The table lists mean nearest-neighbour distance, density of states near the Fermi level and work function for 12 films that contain oxygen, all calculated at the PBEsol level with Quantum ESPRESSO 7.5.

| crystal | crystal structure | film | mean nearest-neighbour distance (Å) | DOS within 0.2 eV of the Fermi level (states/eV per atom) | work function (eV) |
|---|---|---|---|---|---|
| CrPbO4(010) | Cmmm | 10.1 Å | 1.945 | 0.477 | 5.78 |
| Cr2SeO3(100) | – | 9 Å, Se at the surface | 1.920 | 0.417 | 5.36 |
| Hf5Se3O2(11-20) | – | 9 Å, O at the surface | 2.389 | 0.548 | 4.31 |
| Sr2CrO4(001) | I4/mmm | 18.8 Å | 2.083 | 0.395 | 2.53 |
| RuO2(110) | I4_1/amd | 5.4 Å | 1.878 | 1.085 | 4.80 |
| Ir3Ru3S2O10(010) | – | 10 Å, S at the surface | 1.966 | 0.577 | 5.35 |
| NbVCO(11-20) | R3m | 9.1 Å | 2.006 | 0.625 | 3.78 |
| NbO(110) | – | 10 Å, Nb at the surface | 2.011 | 0.600 | 3.17 |
| TiVO4(100) | Cmmm | 9.7 Å | 1.852 | 0.351 | 5.91 |
| NaNiO2(100) | C2/m | 10.0 Å | 1.966 | 0.266 | 5.17 |
| Nb3W3Se2O10(100) | – | 10 Å, Se at the surface | 2.055 | 0.512 | 4.55 |
| Li2VMoO4(010) | C2/m | 5.5 Å | 1.921 | 0.283 | 3.30 |

Of all entries, RuO2(110) has the highest density of states near the Fermi level (1.085 states/eV per atom) and NaNiO2(100) the lowest (0.266 states/eV per atom). No clear relation between mean nearest-neighbour distance and density of states near the Fermi level shows up in this table.